# Bulk modulus, lattice parameter a and Debye temperature for a set of crystals of space group P31m that contain phosphorus

Each row gives the calculated bulk modulus, lattice parameter a and Debye temperature of one of 10 crystals of space group P31m that contain phosphorus (GFN1-xTB, tblite 0.8.0).

\begin{tabular}{lrrr}
\hline
crystal & bulk modulus (GPa) & a (Å) & elastic Debye temperature (K) \\
\hline
In6As3P2N & 58.75 & 7.1422 & 208 \\
AlGa2In3As3P3 & 64.39 & 7.0123 & 268 \\
Ga5InAs3P3 & 65.50 & 6.9787 & 309 \\
In6P5N & 66.67 & 7.1224 & 261 \\
Al5GaAs3P3 & 67.92 & 6.8163 & 377 \\
Al6SbAs3P2 & 69.97 & 6.8298 & 342 \\
Al3GaIn2P6 & 70.04 & 6.9491 & 362 \\
Al3Ga2InP6 & 70.71 & 6.8879 & 392 \\
B6As2PN3 & 218.28 & 5.1732 & 900 \\
B6PN5 & 320.51 & 4.6375 & 1575 \\
\hline
\end{tabular}

The lattice parameter a mostly falls as the Debye temperature rises: a higher Debye temperature tends to come with a smaller lattice parameter a. Compare Al3GaIn2P6 and Al6SbAs3P2: the Debye temperature is 362 K against 342 K, so higher for Al3GaIn2P6, but the lattice parameter a of Al3GaIn2P6, 6.9491 Å, is larger than the 6.8298 Å of Al6SbAs3P2.

Such calculations cannot tell whether each of these crystals can be made. Some exist only on paper.